These are my r2SCAN+rVV10 results from the unnamed code for 11 films that contain calcium, listing the surface energy, minimum direct gap and electron affinity of each.

| crystal | crystal structure | film | surface energy (J/m²) | minimum direct gap (eV) | electron affinity (eV) |
|---|---|---|---|---|---|
| CaF2(110) | fluorite | 15.1 Å | 0.9 | 6.49 | 0.6 |
| CaClF(11-20) | P6_3/mmc | 9.8 Å | 0.8 | 5.67 | 1.1 |
| BaSrCa2Sb2O(100) | I4mm | 4.8 Å | 0.9 | 0.88 | 1.6 |
| Ca4P2O(100) | I4/mmm | 4.5 Å | 0.9 | 1.29 | 1.9 |
| Ca4As2O(100) | I4/mmm | 4.5 Å | 0.9 | 1.23 | 2.1 |
| Sr2Ca2BiSbO(100) | I4mm | 4.8 Å | 0.9 | 0.68 | 2.4 |
| SrCaCu2P2(11-20) | P-3m1 | 8.0 Å | 1.2 | 0.90 | 2.6 |
| Ca2PbO4(010) | Pbam | 19.8 Å | 1.4 | 2.22 | 3.2 |
| CaSnO3(11-20) | R-3 | 5.5 Å | 1.4 | 2.87 | 3.5 |
| Ca2PtO4(100) | Pbam | 5.7 Å | 2.2 | 0.65 | 3.6 |
| Ca2SnO4(100) | Pbam | 14.3 Å | 2.0 | 2.14 | 3.7 |

The electron affinity and the surface energy follow each other fairly well: a larger electron affinity mostly means a higher surface energy, with some exceptions. One case that doesn't fit is CaClF(11-20) compared with CaF2(110). The electron affinity of CaClF(11-20) is 1.1 eV and that of CaF2(110) is 0.6 eV, but the surface energy of CaClF(11-20) (0.8 J/m²) is lower than the 0.9 J/m² of CaF2(110). I get a mean electron affinity of 2.8 eV for the 8 crystals that contain oxygen and 1.4 eV for all others. The electron affinity ranges from 0.6 eV for CaF2(110) up to 3.7 eV for Ca2SnO4(100).